### Calculated degree of spin polarisation near the Fermi level, density of states near the Fermi level and net spin moment per atom for crystals that contain vanadium

We consider 15 crystals that contain vanadium. Their degree of spin polarisation near the Fermi level, density of states near the Fermi level and net spin moment per atom were calculated with VASP at the LAK level and are listed below. The calculations use structures that had previously been relaxed with PBEsol. Unlike the other columns, the mean atomic mass is not calculated but taken from the formula.

\begin{tabular}{lrrrrr}
\hline
crystal & structure & degree of spin polarisation (\%) & mean atomic mass (u) & DOS within 0.2 eV of the Fermi level (states/eV per atom) & net moment per atom (μB) \\
\hline
Mg4VN4 & P-43m & 100.00 & 22.69 & 0.3 & 0.111 \\
VO2 & rutile & 100.00 & 27.65 & 0.4 & 0.333 \\
VMnB2O6 & R-3 & 100.00 & 22.35 & 0.3 & 0.600 \\
Ba2VSbO6 & Fm-3m & 100.00 & 54.34 & 0.5 & 0.200 \\
VAlO3 & R32 & 100.00 & 25.18 & 0.5 & 0.400 \\
TiVO4 & I-4m2 & 99.99 & 27.13 & 0.5 & 0.167 \\
VInO3 & R3c & 99.95 & 42.75 & 0.1 & 0.400 \\
VAlSe3 & R32 & 98.40 & 62.97 & 0.3 & 0.400 \\
Li2HfVO4 & P4/mmm & 68.28 & 38.41 & 0.2 & 0.309 \\
VGeSnC & P3m1 & 48.47 & 63.57 & 0.4 & 0.648 \\
VWCN & I-4m2 & 29.25 & 65.20 & 0.6 & 0.257 \\
HfVSiC & R3m & 13.36 & 67.38 & 0.5 & 0.211 \\
Hf2Ti2VN5 & I4mm & 10.62 & 57.37 & 0.4 & 0.179 \\
VMnAs2 & P-3m1 & 8.01 & 63.93 & 0.6 & 1.070 \\
Nb2VN3 & I4/mmm & 3.98 & 46.46 & 0.4 & 0.282 \\
\hline
\end{tabular}

The net spin moment per atom does not follow the mean atomic mass in any evident way here. With mean atomic mass values of 63.57 u and 63.93 u, VGeSnC and VMnAs2 are close in this respect. Their net spin moments per atom, 0.648 μB and 1.070 μB, are not. For the 4 crystals that contain nitrogen, the net spin moment per atom averages 0.207 μB, against 0.431 μB for the other crystals. The net spin moment per atom ranges from 0.111 μB for Mg4VN4 to 1.070 μB for VMnAs2.